# Calculated maximum shift of a host atom and defect formation energy of point defects in crystals that contain barium

The table lists the maximum shift of a host atom and defect formation energy of 11 point defects in crystals that contain barium, calculated with PBE in Quantum ESPRESSO 7.5.

\begin{tabular}{lrrrr}
\hline
crystal & crystal structure & defect & max. shift of a host atom (Å) & defect formation energy (eV) \\
\hline
Ba2ZrHfO6 & P4/mmm & O vacancy (next to 2 Zr), cell of 29 atoms & 0.062 & 6.506 \\
Ba2ScTaO6 & P4/mmm & Ba vacancy, cell of 29 atoms & 0.116 & 8.013 \\
BaSnO3 & cubic perovskite & Ba vacancy, cell of 39 atoms & 0.120 & 8.516 \\
BaZrO3 & Cmmm & Ba vacancy, +0.8\% biaxial strain in the (110) plane, cell of 29 atoms & 0.123 & 8.299 \\
BaTiSi3O9 & P-6c2 & Ba interstitial, cell of 29 atoms & 0.127 & 0.714 \\
Ba2SrTi3O9 & P4mm & O vacancy (site 5 of 6), cell of 29 atoms & 0.143 & 5.475 \\
BaIn4Si3 & P4/mmm & In vacancy, cell of 31 atoms & 0.155 & 0.278 \\
BaSrTi2O6 & P4mm & O vacancy (site 1 of 4), cell of 29 atoms & 0.158 & 5.307 \\
BaHg & CsCl type & Ba vacancy, cell of 31 atoms & 0.171 & 0.592 \\
BaWO4 & I4\_1/a & Cu interstitial, cell of 25 atoms & 0.608 & 3.751 \\
BaTiO3 & Amm2 & F interstitial, cell of 31 atoms & 1.396 & 0.843 \\
\hline
\end{tabular}

Sorting by maximum shift of a host atom roughly reverses the order by defect formation energy: a larger maximum shift of a host atom mostly goes with a lower defect formation energy. The tendency does not hold for the O vacancy in BaSrTi2O6 and the Ba interstitial in BaTiSi3O9. With a maximum shift of a host atom of 0.158 Å against 0.127 Å, the O vacancy in BaSrTi2O6 still has a defect formation energy of 5.307 eV, which is higher than the 0.714 eV of the Ba interstitial in BaTiSi3O9. Of all entries, the F interstitial in BaTiO3 reaches the largest maximum shift of a host atom with 1.396 Å, while the O vacancy in Ba2ZrHfO6 stays at 0.062 Å, the smallest value listed.

The pure elements serve as the reservoir for added or removed atoms, and all defects are neutral.